Here we turn to 7 crystals of three elements. Their band gaps, as calculated with mBJ in VASP 6.6.1, are listed in the table that follows. All crystal structures had first been relaxed with PBE, and the calculations were then carried out on those structures. Unlike the other columns, the mean atomic mass is not calculated but simply read off from the formula.

\begin{tabular}{lrrr}
\hline
crystal & structure & band gap (eV) & mean atomic mass (u) \\
\hline
Ag3SI & Pm-3m & 1.6 & 96.5 \\
Zn2TeS & P-4m2 & 2.1 & 72.6 \\
Mg5Te3Se2 & R3m & 2.8 & 66.2 \\
PbSb2O6 & P-31m & 3.2 & 60.7 \\
HfGe3F10 & Pmmm & 3.8 & 41.9 \\
MgZnO2 & Cmmm & 3.8 & 30.4 \\
GeCO4 & C2 & 4.9 & 24.8 \\
\hline
\end{tabular}

We can see a general tendency here: where the mean atomic mass is higher, the band gap is mostly smaller. Of the crystals in the table, GeCO4 has the largest band gap, 4.9 eV, and Ag3SI the smallest, 1.6 eV.